We calculate the volume per atom and density of 17 crystals that contain indium with SevenNet-l3i5, running SevenNet 0.13.0, and collect the results in this table. The formula alone fixes the mean atomic mass, so this column is not a calculated result.

| crystal | structure | mean atomic mass (u) | volume per atom (Å³) | density (g/cm³) |
|---|---|---|---|---|
| InNO4 | P3_221 | 32.14 | 10.7 | 4.975 |
| Al2GaInN4 | P-42m | 36.82 | 12.1 | 5.054 |
| Sc3InN4 | P-6m2 | 38.21 | 14.0 | 4.548 |
| Zn4GaInO7 | P6_3/mmc | 42.93 | 12.3 | 5.788 |
| GaInN2 | P4/mmm | 53.14 | 11.6 | 7.575 |
| Ba2InSbO6 | Fm-3m | 60.72 | 14.8 | 6.808 |
| In2Ag2SO3 | Pm | 65.68 | 16.5 | 6.613 |
| LuInO3 | R-3c | 67.56 | 14.1 | 7.981 |
| AlInTeC | R3m | 70.35 | 20.0 | 5.834 |
| Al2GaInSb2As2 | Fmm2 | 78.98 | 28.3 | 4.640 |
| Ga2InAs3 | Cmc2_1 | 79.84 | 25.7 | 5.161 |
| KIn2AgSe4 | I-4 | 86.56 | 32.6 | 4.411 |
| EuAl2In2 | Imm2 | 87.11 | 24.9 | 5.798 |
| GaInSb2 | C222 | 107.02 | 26.2 | 6.771 |
| InAg3 | Cu3Au type | 109.61 | 19.1 | 9.533 |
| In3Sb2As | C222_1 | 110.48 | 34.2 | 5.368 |
| InTe | I4/mcm | 121.21 | 33.9 | 5.934 |

The data show a tendency for the mean atomic mass to follow the volume per atom, so crystals with a larger volume per atom mostly show a higher mean atomic mass. Al2GaInSb2As2 breaks the pattern relative to InAg3. Its volume per atom is larger (28.3 Å³ against 19.1 Å³), while its mean atomic mass is lower (78.98 u against 109.61 u). The 4 crystals that contain nitrogen have a mean volume per atom of 12.1 Å³. The others average 23.3 Å³. Some of these crystals exist only on paper, and the calculations do not show whether all of them can be made.